### Crystals of space group P4/nmm that contain arsenic: lattice parameter a and density

The table lists the lattice parameter a and density of 6 crystals of space group P4/nmm that contain arsenic, calculated with PBE+D3(BJ) in CP2K. Mean atomic masses were computed from the formula of each crystal and are not results of the calculations.

| crystal | mean atomic mass (u) | a (Å) | density (g/cm³) |
|---|---|---|---|
| NaHgAs | 100 | 4.45 | 7.114 |
| InAs | 95 | 4.61 | 6.662 |
| As2Te2O | 84 | 3.89 | 6.308 |
| NaPbAs | 102 | 4.94 | 5.721 |
| NaZnAs | 54 | 4.12 | 4.624 |
| NaMgAs | 41 | 4.35 | 3.021 |

A higher mean atomic mass is mostly accompanied by a larger lattice parameter a in this table. As2Te2O and NaMgAs do not follow this trend. As2Te2O has the higher mean atomic mass (84 u against 41 u), but its lattice parameter a is smaller (3.89 Å against 4.35 Å). With 4.94 Å, the lattice parameter a of NaPbAs is the largest in the set. With 3.89 Å, that of As2Te2O is the smallest.